**Substitution energy and maximum gap near the Fermi level of phosphorus-doped crystals**

Calculated values only: substitution energy and maximum gap near the Fermi level of 12 phosphorus-doped crystals, obtained with CP2K 2026.2 at the LDA level.

\begin{tabular}{lrrrr}
\hline
crystal & crystal structure & defect & substitution energy (eV) & max. gap near the Fermi level (eV) \\
\hline
Si3Ge7 & R3m & P-doped, cell of 30 atoms & 0.49 & 0.2 \\
Cd3Te2Se & P3m1 & P-doped, cell of 36 atoms & 1.81 & 0.3 \\
Sb2TeSeS & R3m & P-doped, −1.5\% biaxial strain in the (0001) plane, cell of 35 atoms & 1.31 & 0.3 \\
GeBiSbTe4 & R3m & P-doped, cell of 28 atoms & 0.94 & 0.3 \\
Si3Ge & P2/m & P-doped, cell of 32 atoms & 0.16 & 0.4 \\
SiGe & I-4m2 & P-doped, cell of 30 atoms & 0.35 & 0.4 \\
GeBi2Te4 & R-3m & P-doped, cell of 28 atoms & 1.07 & 0.4 \\
AlSe & P-6m2 & P-doped, cell of 32 atoms & 1.55 & 0.6 \\
Zn6TeSe3S2 & Pm & P-doped, cell of 24 atoms & 1.54 & 1.0 \\
Al2InAs3 & C222 & P-doped, cell of 24 atoms & -0.16 & 1.2 \\
GeO2 & P4\_2/mnm & P-doped, cell of 48 atoms & 1.41 & 1.7 \\
GeC7 & P-43m & P-doped, cell of 64 atoms & -0.40 & 2.5 \\
\hline
\end{tabular}

- At 1.81 eV, the substitution energy of P-doped Cd3Te2Se is the highest in the set, while P-doped GeC7 sits at the bottom with −0.40 eV.
- Within this set, the maximum gap near the Fermi level cannot be read off from the substitution energy.
- The 4 crystals that contain selenium have a mean substitution energy of 1.55 eV. The others average 0.48 eV.

For these neutral defects, energies are taken with atoms exchanged with the pure elements.